## Calculated minimum direct gaps for crystals of space group R3m that contain phosphorus

Here are minimum direct gaps for 7 crystals of space group R3m that contain phosphorus. None of these are measured. They were calculated with r2SCAN+D3(BJ) in VASP. The crystal structures were relaxed beforehand with PBE. Note on the mass column: it is taken from the formula, not from the calculations.

```
crystal	minimum direct gap (eV)	mean atomic mass (u)
Al4AsP3	2.62	34.5
Al2Ga3P5	2.15	41.8
AlGa3In3P7	1.08	57.0
Al4SbAsP2	1.03	45.8
Ga3In4P7	0.91	63.2
Ga5As4P	0.81	67.9
In2AsP	0.27	83.9
```

Al4AsP3 has the largest minimum direct gap, at 2.62 eV. In2AsP has the smallest, at 0.27 eV. Sort the crystals by minimum direct gap. The mean atomic mass then mostly falls along the list. So a larger minimum direct gap tends to go with a lower mean atomic mass. Compare AlGa3In3P7 with Al4SbAsP2. AlGa3In3P7 has the larger minimum direct gap: 1.08 eV against 1.03 eV. Its mean atomic mass is higher, though: 57.0 u against 45.8 u. 4 crystals here contain aluminium. Their mean minimum direct gap is 1.72 eV. For the others, it is 0.66 eV.